# Net spin moment per atom outside the frozen 4f shells, formation energy and volume per atom of crystals that contain iron

Calculated net spin moment per atom outside the frozen 4f shells, formation energy and volume per atom are tabulated for 15 crystals that contain iron. Calculations were done with PBE in VASP. The mean atomic mass is given by the chemical formula alone and was not calculated.

| crystal | structure | mean atomic mass (u) | net moment per atom, without frozen 4f (μB) | formation energy (eV/atom) | volume per atom (Å³) |
|---|---|---|---|---|---|
| DyAl10Fe2 | Cmcm | 41.8 | 0.000 | -0.35 | 15.61 |
| ErAl4Fe8 | I4/mmm | 55.5 | 1.185 | -0.23 | 13.61 |
| NdV2Fe10 | Immm | 61.9 | 1.290 | -0.03 | 13.15 |
| PrFeCo3B | P6/mmm | 64.1 | 0.742 | -0.22 | 13.05 |
| DyTiFe5Co6 | Imm2 | 64.9 | 1.355 | -0.13 | 12.69 |
| SmFe6As3P | P-6m2 | 67.4 | 0.000 | -0.42 | 13.28 |
| NdMn2Zn2Fe2 | Pmn2_1 | 70.9 | 0.000 | 0.08 | 16.21 |
| SrTm2Fe6As6 | Immm | 80.7 | 0.000 | -0.55 | 16.17 |
| SmEr3Fe8As8 | P4/mmm | 84.9 | 0.000 | -0.62 | 15.82 |
| Dy2Ga8Fe | P4/mmm | 85.3 | 0.000 | -0.45 | 18.28 |
| Sm4Cr5Fe3 | P6_3/mmc | 85.7 | 0.563 | 0.29 | 17.61 |
| Nd6In16Fe6Ru | I4/mmm | 108.2 | 0.000 | -0.10 | 22.42 |
| Dy2FeCu4Ir2 | R-3m | 113.3 | 0.000 | -0.29 | 16.34 |
| ErHf4Fe5Sn5 | R3m | 116.9 | 0.631 | -0.13 | 20.46 |
| Dy4CdFe | F-43m | 136.4 | 0.029 | -0.14 | 25.16 |

A tendency is seen: as the volume per atom rises, the mean atomic mass mostly rises with it. The trend is not followed by DyAl10Fe2 and DyTiFe5Co6. The volume per atom of DyAl10Fe2 is larger (15.61 Å³, against 12.69 Å³ for DyTiFe5Co6), while the mean atomic mass of DyAl10Fe2, at 41.8 u, is lower than the 64.9 u of DyTiFe5Co6. Of all entries, Dy4CdFe has the largest volume per atom (25.16 Å³) and DyTiFe5Co6 the smallest (12.69 Å³). A close match in volume per atom is found for DyAl10Fe2 and SmEr3Fe8As8, at 15.61 Å³ and 15.82 Å³. In mean atomic mass they are clearly apart, at 41.8 u and 84.9 u.